This table gives calculated effective electron mass and band gap for 7 crystals of four elements. The calculations used RPBE and were run in GPAW 26.7.0. Before these calculations, all structures had been relaxed using PBEsol.

```
crystal            electron mass (mₑ)  band gap (eV)
Y2AlGaO6 (P-6m2)                 0.47           3.13
AlInBN3 (P2_1)                   0.37           2.40
Al2GaInO6 (R3)                   0.31           3.23
ScGa2InO6 (R3)                   0.30           2.86
SiGe2SnO8 (P2/m)                 0.26           1.84
Sr2GaSbO6 (Fm-3m)                0.20           1.19
GePbSeS (Pmn2_1)                 0.16           0.44
```

In most cases, a crystal with a larger band gap than another also has the larger effective electron mass of the two. The tendency does not hold for Al2GaInO6 and Y2AlGaO6: Al2GaInO6 has the larger band gap of the two, 3.23 eV against 3.13 eV, but its effective electron mass, 0.31 mₑ, is smaller than that of Y2AlGaO6, 0.47 mₑ. Averaged over the 3 crystals that contain aluminium, the effective electron mass is 0.38 mₑ. The remaining crystals give a mean of 0.23 mₑ.